## Calculated values of density and mean nearest-neighbour distance for crystals that contain silicon

Using VASP, PBE calculations were carried out for 11 crystals that contain silicon. The table holds their calculated density and mean nearest-neighbour distance. The mean atomic mass in the table was not a calculated result but followed from the formula.

| crystal | structure | mean atomic mass (u) | density (g/cm³) | mean nearest-neighbour distance (Å) |
|---|---|---|---|---|
| Si6GeC | Pm | 32 | 2.9 | 2.1610 |
| MoSi7C8 | R3m | 24 | 3.7 | 1.9031 |
| Si3GeC4 | P-43m | 26 | 3.9 | 1.9118 |
| Y2Si3As4O3 | P-42_1m | 51 | 4.2 | 2.0661 |
| ScInSiGeO7 | C2 | 34 | 4.4 | 1.7750 |
| Co2PdRuSi8 | R3m | 46 | 5.4 | 2.3437 |
| TaNb3Si2C6 | P3m1 | 49 | 6.3 | 2.0034 |
| Ni3PtSi4 | Cmc2_1 | 60 | 7.7 | 2.3233 |
| Ti3Ta3Si2B | P-62m | 84 | 9.1 | 2.5426 |
| TaSi | I4_1md | 105 | 10.1 | 2.5818 |
| Pt2SiGe | P2_1 | 123 | 12.1 | 2.4600 |

A higher density tended to go with a higher mean atomic mass. Against this, Co2PdRuSi8 had a higher density than Y2Si3As4O3 (5.4 g/cm³ and 4.2 g/cm³), while its mean atomic mass was lower (46 u and 51 u). Density is mean atomic mass divided by volume per atom. For Y2Si3As4O3 the heavier atoms were outweighed by a larger volume per atom, 20.2 Å³ compared with 14.2 Å³ for Co2PdRuSi8, so Y2Si3As4O3 was the less dense of the two. Across the table, the density ranged from 2.9 g/cm³ for Si6GeC to 12.1 g/cm³ for Pt2SiGe.